For this exercise we took 8 crystals of space group P-43m that contain tellurium and calculated their band gaps with r2SCAN, using GPAW. The results are in the table. All structures had been relaxed with PBEsol before we ran the calculations described here. Unlike the other columns, the mean atomic mass needed no calculation. We worked it out from the formula.

```
crystal     band gap (eV)  mean atomic mass (u)
Rb3KNa4Te4          2.479                    75
NbCu3Te4            1.064                    99
Na3CaYTe4           2.574                    79
Hg4TeS3             0.000                   128
TaCu3Te4            1.236                   110
Be3HgTe4            1.335                    92
K4SnTe4             1.132                    87
BeHg3Te4            0.655                   140
```

Of all the crystals, Na3CaYTe4 had the largest band gap (2.574 eV), while Hg4TeS3 had the smallest (0.000 eV). Next we compared the mean atomic mass with the band gap. Crystals with a higher mean atomic mass mostly had a smaller band gap, though not in every case. Not all crystals followed this. Compared with Rb3KNa4Te4, Na3CaYTe4 had a higher mean atomic mass, 79 u against 75 u, and still a larger band gap, 2.574 eV against 2.479 eV.